# Crystals that contain tantalum: bulk modulus, formation energy and shear modulus

This page collects the calculated bulk modulus, formation energy and shear modulus of 8 crystals that contain tantalum, obtained with MACE-MPA-0 in MACE.

```
crystal        structure  bulk modulus (GPa)  formation energy (eV/atom)  shear modulus (GPa)
ZrTaN2             P-6m2               293.5                       -1.42               150.58
TaNb2N5           Cmc2_1               198.4                       -0.92                63.32
Ta2VSi6             C222               226.8                       -0.47               156.65
HfTa2NbGa2Co6       P3m1               177.1                       -0.32                62.30
Ti3TaZn2Si2         Fmm2               154.5                       -0.37                60.70
Ta3AlRu2          P4/mmm               187.7                       -0.28                77.21
Ta4GeSnC4           P3m1               127.3                        0.10                24.61
HfTa2C3             Immm               351.1                       -0.82               231.19
```

- Shear modulus and bulk modulus mostly rise together: a higher shear modulus usually means a higher bulk modulus.
- One exception is Ta2VSi6 compared with ZrTaN2: a higher shear modulus (156.65 GPa against 150.58 GPa), but a lower bulk modulus (226.8 GPa against 293.5 GPa).
- HfTa2C3 has the highest bulk modulus in the table, 351.1 GPa, and Ta4GeSnC4 the lowest bulk modulus, 127.3 GPa.